For this report, the band gaps of 14 crystals of space group Cm were calculated with revPBE using GPAW, and the results are collected in the following table. The geometries were not relaxed as part of these calculations, but had been relaxed beforehand with r2SCAN. The column for mean atomic mass follows from the formula alone and is therefore not a calculated result.

| crystal | mean atomic mass (u) | band gap (eV) |
|---|---|---|
| Al4AsP3 | 34.47 | 1.516 |
| Y3Sc4N7 | 38.90 | 0.150 |
| LaNb2AlO8 | 39.97 | 3.002 |
| Sc2TaNbO8 | 40.98 | 3.296 |
| Al8In2As5P5 | 48.75 | 1.215 |
| Al5SbAs3P | 51.24 | 1.035 |
| Al8In2Sb2As3P5 | 53.43 | 0.541 |
| Ga5SbAs3P | 72.61 | 0.467 |
| SiGe3Sn2 | 80.57 | 0.000 |
| Si3Sn6C | 80.85 | 0.000 |
| Si3GeSn6 | 86.91 | 0.000 |
| In5SbAs3P | 95.16 | 0.000 |
| SiGe3Pb2 | 110.06 | 0.000 |
| Ge6SnPbTe8 | 111.41 | 0.568 |

When only one element is changed down a group, as in Al5SbAs3P 1.035 eV, Ga5SbAs3P 0.467 eV, In5SbAs3P 0.000 eV, the band gap goes down at every step. Crystals with a larger band gap tend to have a lower mean atomic mass, although this is a general tendency and not a strict rule. One exception can be seen when comparing Ge6SnPbTe8 with SiGe3Sn2. Although Ge6SnPbTe8 has the larger band gap (0.568 eV against 0.000 eV), its mean atomic mass of 111.41 u is higher than that of SiGe3Sn2, which is 80.57 u. The 4 crystals that contain silicon have a mean band gap of 0.000 eV, compared with 1.179 eV for the rest. With revPBE, calculated band gaps usually come out smaller than measured values.